For each of 19 crystals that contain chlorine, the table gives longitudinal speed of sound and minimum direct gap. Values are results of PBEsol calculations carried out with VASP.

```
crystal     structure  longitudinal speed of sound (km/s)  minimum direct gap (eV)
CsRbNaYCl6      F-43m                                3.44                    5.056
RbCl        CsCl type                                3.24                    5.025
NaCl        rock salt                                4.64                    5.020
CsCl        rock salt                                2.64                    4.927
RbCl        rock salt                                3.12                    4.893
LiClO3           Pnma                                3.60                    4.835
LaYCl6            P-6                                4.22                    4.037
LaClO          P4/nmm                                4.84                    3.960
Li2AgCl3         Immm                                4.18                    3.508
KClF2            R-3m                                3.47                    3.498
SrHCl        P6_3/mmc                                4.52                    3.427
Sr2BN2Cl         R-3m                                4.67                    2.929
Cs2LiGaCl6      Fm-3m                                3.40                    2.579
Ba2CuClO2        R-3m                                3.85                    2.290
Li6NCl3         P-3m1                                6.28                    2.150
Rb2TiCl6        Fm-3m                                2.84                    2.125
CuCl        rock salt                                4.11                    1.790
K2PdCl4        P4/mmm                                3.04                    1.542
CsPbBrCl2      P4/mmm                                2.89                    1.525
```

The highest longitudinal speed of sound in the table belongs to Li6NCl3 (6.28 km/s), the lowest to CsCl (2.64 km/s). Within this set, the minimum direct gap does not follow the longitudinal speed of sound in any evident way. The 4 crystals that contain caesium have a mean longitudinal speed of sound of 3.09 km/s. For the others the mean is 4.04 km/s. NaCl and Sr2BN2Cl have nearly the same longitudinal speed of sound (4.64 km/s and 4.67 km/s) but clearly different minimum direct gaps (5.020 eV and 2.929 eV).